Calculated elastic constant C11, bulk modulus and lattice parameter a of crystals of the Cu3Au type that contain platinum

Using SevenNet at the SevenNet-l3i5 level, I obtained the elastic constant C11, bulk modulus and lattice parameter a for 15 crystals of the Cu3Au type that contain platinum, as tabulated below.

| crystal | C11 (GPa) | bulk modulus (GPa) | a (Å) |
|---|---|---|---|
| Mn3Pt | 320 | 262.4 | 3.672 |
| Fe3Pt | 175 | 160.7 | 3.739 |
| Co3Pt | 289 | 205.6 | 3.653 |
| PtW3 | 339 | 302.7 | 3.998 |
| Cu3Pt | 217 | 169.0 | 3.724 |
| ZrPt3 | 298 | 221.3 | 4.055 |
| InPt3 | 247 | 195.1 | 4.054 |
| MnPt3 | 293 | 217.7 | 3.934 |
| Ni3Pt | 279 | 212.4 | 3.649 |
| GaPt3 | 285 | 216.7 | 3.946 |
| Pd3Pt | 230 | 189.0 | 3.955 |
| Pt3Pb | 215 | 170.1 | 4.135 |
| TiPt3 | 317 | 236.2 | 3.951 |
| Pt3Sn | 248 | 195.0 | 4.065 |
| FePt3 | 401 | 301.8 | 3.897 |

At the upper end of the bulk modulus values lies PtW3 with 302.7 GPa. At the lower end lies Fe3Pt with 160.7 GPa. I observe a tendency for the elastic constant C11 to increase along with the bulk modulus, with some exceptions. An exception: PtW3 has a higher bulk modulus than FePt3 (302.7 GPa against 301.8 GPa), yet its elastic constant C11 of 339 GPa is lower than the 401 GPa of FePt3.